The table lists the longitudinal speed of sound, density, transverse speed of sound and shear modulus of 15 crystals of space group P3m1, calculated with PET-OMat-S in UPET.

```
crystal      longitudinal speed of sound (km/s)  density (g/cm³)  transverse speed of sound (km/s)  shear modulus (GPa)
VMoSi2C4                                  8.244              4.6                               4.3                   83
W3Mo5N8                                   7.386             11.7                               4.2                  207
Zr4Ta2CN5                                 6.545              9.1                               3.5                  114
Hf5NbCN5                                  5.958             12.6                               3.4                  145
Al3CuIr                                   5.658              7.2                               3.2                   73
Ta3Nb5C8                                  6.375              9.8                               3.1                   96
Ga6SbP5                                   5.284              4.3                               3.1                   41
Mg5HgS6                                   5.099              3.0                               2.5                   18
NbGe2B                                    4.646              5.9                               2.3                   32
MgCdSeS                                   4.240              3.9                               2.1                   17
Ge4SnPb                                   3.628              5.8                               2.1                   25
SiGe2Pb3                                  3.275              6.7                               1.9                   24
ZnCdHgSe3                                 3.382              6.1                               1.7                   18
ZnCd5Te4Se2                               3.262              5.4                               1.6                   15
ZnCrSe2                                   3.820              4.7                               1.5                   11
```

In most cases, the density is higher where the shear modulus is higher. VMoSi2C4 and SiGe2Pb3 depart from this tendency. VMoSi2C4 has the higher shear modulus (83 GPa against 24 GPa), yet its density (4.6 g/cm³) is lower than that of SiGe2Pb3 (6.7 g/cm³). Likewise, Ga6SbP5 has a higher shear modulus than ZnCdHgSe3 (41 GPa and 18 GPa, respectively), while the density of Ga6SbP5 (4.3 g/cm³) is lower than that of ZnCdHgSe3 (6.1 g/cm³). Hf5NbCN5 has the highest density in the table (12.6 g/cm³), and Mg5HgS6 the lowest density (3.0 g/cm³).